Here we collect 7 crystals of space group P2/m that contain cobalt. For each, the lattice parameter a and density were calculated with PBEsol, using SIESTA.

```
crystal       a (Å)  density (g/cm³)
In6Co2CuAu3  5.4354            10.13
In6CoCu2Au3  5.4011            10.04
FeCo2Pd      4.3950             9.81
Co2CuPtO4    4.8468             9.28
Nb4Co7Cu     4.6988             9.48
FeCo2Pt      4.4016            12.71
Al5Co        4.7265             3.73
```

In6Co2CuAu3 has the largest lattice parameter a of the table, 5.4354 Å. At the other end is FeCo2Pd, with 4.3950 Å. If we compare the density with the lattice parameter a, no consistent pattern appears for these crystals. Averaged over the 4 crystals that contain copper, the lattice parameter a is 5.0955 Å, compared with 4.5077 Å for the remaining crystals.